For 18 crystals with the cubic perovskite structure, we calculated lattice parameter a and density with PBEsol as implemented in Quantum ESPRESSO, and the results are collected below.

| crystal | a (Å) | density (g/cm³) |
|---|---|---|
| KFeF3 | 4.0792 | 3.7 |
| KNiF3 | 3.9737 | 4.1 |
| ScAlO3 | 3.6131 | 4.2 |
| KPdF3 | 4.2297 | 4.4 |
| CaPdH3 | 3.6765 | 5.0 |
| TiPbS3 | 4.7013 | 5.6 |
| GaFeO3 | 3.6763 | 5.8 |
| SrNbO3 | 4.0189 | 5.8 |
| CdTiO3 | 3.8387 | 6.1 |
| GeSnO3 | 4.0080 | 6.2 |
| CaHfO3 | 4.0737 | 6.5 |
| LiPbH3 | 3.7381 | 6.9 |
| CrTlF3 | 4.1628 | 7.2 |
| HfGeO3 | 4.0652 | 7.4 |
| RbTaO3 | 4.0243 | 8.0 |
| NiHgF3 | 4.0009 | 8.2 |
| TiBiO3 | 3.9183 | 8.4 |
| SnPbO3 | 4.0724 | 9.2 |

In this table, the lattice parameter a and the density show no clear relation to each other.